## Worked example with crystals that contain germanium and their volume per atom and density

For this exercise we took 20 crystals that contain germanium and calculated their volume per atom and density with PBE, using VASP. The results are in the table. Unlike the other columns, the mean atomic mass needed no calculation. We worked it out from the formula.

```
crystal      structure  mean atomic mass (u)  volume per atom (Å³)  density (g/cm³)
GeSn2            P-3m1                103.35                  32.3              5.3
RbGe2             R-3m                 76.91                  30.8              4.1
RbGeN             C2/m                 57.37                  28.9              3.3
TlGe         CsCl type                138.50                  25.2              9.1
Ge2Sn3            Fmmm                100.28                  24.4              6.8
Zr2WGe2         P6/mmm                102.31                  23.4              7.3
SiGe            P4_322                 50.36                  21.9              3.8
RbGe4N2         I4/mmm                 57.71                  21.8              4.4
Sc3Ge           P4/mmm                 51.87                  20.6              4.2
Ga2Ge      cubic Laves                 70.69                  19.8              5.9
W3SiGe           Pm-3m                130.45                  18.2             11.9
ZrMoGe4          P-3m1                 79.62                  18.1              7.3
Li4TmGe          F-43m                 44.89                  18.1              4.1
Mo2Ge     antifluorite                 88.18                  17.6              8.3
TaGe3           P4/mmm                 99.71                  17.2              9.6
GeSn2O3           Pmmn                 59.67                  16.8              5.9
Ti3MoGe8          C222                 68.38                  16.0              7.1
WMo2Ge6           Fmmm                 90.17                  15.4              9.7
Os3Ge       Cu3Au type                160.83                  14.6             18.3
SiGeB           P6/mmm                 37.17                  13.5              4.6
```

Next we compared the density with the mean atomic mass. Crystals with a higher density mostly had a higher mean atomic mass as well, though not in every case. The trend breaks for ZrMoGe4 and GeSn2. Although the density of ZrMoGe4 is higher (7.3 g/cm³, compared with 5.3 g/cm³ for GeSn2), the mean atomic mass of ZrMoGe4 is lower (79.62 u, compared with 103.35 u).

At first it may seem odd that GeSn2 was less dense than ZrMoGe4 while having heavier atoms. The explanation was the space each atom occupied, 32.3 Å³ for GeSn2 against 18.1 Å³ for ZrMoGe4. Density is mean atomic mass divided by volume per atom, and here the volume won. The tendency did not hold for SiGeB and RbGeN either. Although SiGeB had a higher density (4.6 g/cm³, compared with 3.3 g/cm³ for RbGeN), its mean atomic mass (37.17 u) was lower than that of RbGeN (57.37 u). RbGeN turned out less dense than SiGeB even though its atoms were heavier. This was because the volume per atom of RbGeN was 28.9 Å³, compared with 13.5 Å³ for SiGeB. Since density equals mean atomic mass over volume per atom, the larger volume outweighed the higher mass. Among the crystals, 3 contain rubidium. Their mean density was 3.9 g/cm³, while the others had a mean density of 7.6 g/cm³.